The following values of minimum direct gaps for 7 crystals that contain phosphorus are calculated, not measured. The calculations used PBE+D3 as implemented in PySCF. These calculations start from structures that had already been relaxed with PBEsol. No calculation is needed for the mean atomic mass, which is determined by the formula.

```
crystal            mean atomic mass (u)  minimum direct gap (eV)
InP (zinc blende)                    73                     0.64
InP (wurtzite)                       73                     0.71
GaIn3P4 (P-43m)                      67                     0.82
AlCuAs2P2 (C2)                       50                     1.17
Al2Ga3InP6 (P3m1)                    47                     1.28
AlInP2 (P-4m2)                       51                     1.80
BP (zinc blende)                     21                     3.46
```

As a rule, though not always, a larger minimum direct gap comes with a lower mean atomic mass. AlInP2 and AlCuAs2P2 run against this trend. The minimum direct gap of AlInP2 is larger (1.80 eV versus 1.17 eV), while its mean atomic mass is higher (51 u versus 50 u). In terms of minimum direct gap, BP comes top with 3.46 eV and InP (zinc blende) bottom with 0.64 eV.